This section collects the density, volume per atom and shortest interatomic distance of 9 crystals of space group P6_3/mmc. Every value was obtained from PBEsol calculations carried out in the unnamed code.

```
crystal	density (g/cm³)	volume per atom (Å³)	shortest distance (Å)
K3Sb	2.4	41.81	3.47
Sc2Al	3.1	20.67	2.80
Ti2AlC	4.1	13.62	2.09
ZrP	5.6	18.12	2.56
LiNbO2	5.8	9.41	2.10
InSe	5.8	27.59	2.62
In2Bi	8.7	27.83	3.15
Pd	12.1	14.61	2.73
ReB2	12.8	8.99	1.82
```

- The two ends of the range in shortest interatomic distance are marked by K3Sb, with 3.47 Å, and by ReB2, with 1.82 Å.
- Sorting the crystals by shortest interatomic distance reveals a general tendency for the volume per atom to be larger where the shortest interatomic distance is larger.
- A counterexample is provided by Sc2Al, whose shortest interatomic distance of 2.80 Å is larger than the 2.62 Å of InSe, while its volume per atom of 20.67 Å³ is smaller than that of InSe, which is 27.59 Å³.